**Crystals of space group P4mm that contain phosphorus compared by volume per atom and band gap**

Calculated with PBEsol in GPAW 26.7.0, the volume per atom and band gap of 10 crystals of space group P4mm that contain phosphorus are collected in the table below.

| crystal | volume per atom (Å³) | band gap (eV) |
|---|---|---|
| Cs2Mg2SbP | 31.5 | 0.93 |
| Ca2LaPC | 24.6 | 0.00 |
| K2Mg2SbP | 27.7 | 1.18 |
| Rb2Mg2SbP | 29.6 | 1.09 |
| Li2PbAsP | 21.1 | 0.00 |
| In2BiP | 25.5 | 0.00 |
| Li2Fe2SbP | 15.0 | 0.00 |
| Li2Fe2AsP | 13.7 | 0.00 |
| BaCd2AsP | 28.9 | 0.22 |
| Na2Mg2SbP | 24.0 | 0.82 |

Where band gap is larger, volume per atom is usually larger too. One exception: K2Mg2SbP has the larger band gap (1.18 eV against 0.93 eV for Cs2Mg2SbP), yet its volume per atom (27.7 Å³) is smaller than that of Cs2Mg2SbP (31.5 Å³).